# The change in volume per atom and distance to the site's neighbours of point defects in crystals that contain calcium from calculation

The table below collects the change in volume per atom and distance to the site's neighbours of 7 point defects in crystals that contain calcium, all of which were calculated at the LDA level with SIESTA.

```
crystal     crystal structure                                             defect  change in volume (%)  mean distance to neighbours (Å)
CaLiCu4                  Cmmm  16.7% Zr, +0.5% biaxial strain in the (100) plane                  -0.6                            3.091
CaMg2Bi2                P-3m1                         Sb-doped, cell of 30 atoms                  -0.5                            3.013
CaMg5Te6                   Cm                                             10% Ga                   0.1                            2.819
Ca2Sc2P2C               P-6m2                                           12.5% Ge                   0.9                            2.791
CaSi2                    R-3m                                           6.25% Al                   1.2                            2.382
Ca2Cd6SiGe               P4mm                                           16.7% In                   1.5                            2.917
NaCaBO3                  C2/c                                           16.7% Cl                  25.0                            1.911
```

The largest distance to the site's neighbours in the set belongs to CaLiCu4 with 16.7% Zr (3.091 Å), and the smallest to NaCaBO3 with 16.7% Cl (1.911 Å). Taken together, the entries show the change in volume per atom falling as the distance to the site's neighbours grows in most cases, so that a larger distance to the site's neighbours mostly goes with a smaller change in volume per atom. A counterexample is provided by Ca2Cd6SiGe with 16.7% In, whose distance to the site's neighbours is larger than that of Ca2Sc2P2C with 12.5% Ge (2.917 Å against 2.791 Å) while its change in volume per atom is larger (1.5 % against 0.9 %).